This table gives mean nearest-neighbour distances for 10 crystals of space group P4/mmm. The values are not measured. They were calculated with PET-MAD-S 1.6, using UPET. The mean atomic mass in the table is not a result of the calculations. It follows directly from the chemical formula. Calculations of this kind do not show whether all of these crystals can be made. Some of them exist only on paper.

```
crystal	mean nearest-neighbour distance (Å)	mean atomic mass (u)
LaPbB12	1.889	34
La2In8Ir	3.068	126
InAg	3.054	111
RbWP2F	2.491	70
LiAgF2	2.341	38
AlTlF4	1.980	51
Al8NiCuMo2	2.542	44
Re2MoO9	1.863	51
AlIn	3.066	71
KNb2BiO6	2.168	53
```

La2In8Ir has the largest mean nearest-neighbour distance, 3.068 Å. Re2MoO9 has the smallest, 1.863 Å. As a rule of thumb for this table, the higher the mean atomic mass, the larger the mean nearest-neighbour distance. Not every pair of crystals follows it. Compare KNb2BiO6 and Al8NiCuMo2. KNb2BiO6 has the higher mean atomic mass, 53 u against 44 u. Its mean nearest-neighbour distance, however, is smaller: 2.168 Å against 2.542 Å. For RbWP2F and AlIn, the mean atomic mass is 70 u and 71 u, respectively, which is nearly the same. The mean nearest-neighbour distance is 2.491 Å and 3.066 Å, which is clearly different.